The table below lists the band gap and mean nearest-neighbour distance of 8 crystals that contain zinc, all calculated with r2SCAN in VASP.

| crystal | band gap (eV) | mean nearest-neighbour distance (Å) |
|---|---|---|
| ZnBeSe2 (P-4m2) | 3.016 | 2.310 |
| Mg3ZnSe2S2 (Pm) | 2.923 | 2.423 |
| Zn5Ni4Ag (P4/mmm) | 0.000 | 2.510 |
| Zn3Ge2 (P4/mbm) | 0.000 | 2.578 |
| Li3Zn2 (R-3m) | 0.000 | 2.609 |
| ZnAu (P4/nmm) | 0.000 | 2.641 |
| ZnHg5Te3Se3 (Cm) | 0.000 | 2.671 |
| MgZn (Amm2) | 0.000 | 2.839 |

MgZn has the largest mean nearest-neighbour distance here, 2.839 Å, while ZnBeSe2 has the smallest mean nearest-neighbour distance, 2.310 Å. As a rule of thumb for this table, the mean nearest-neighbour distance is smaller in crystals whose band gap is larger.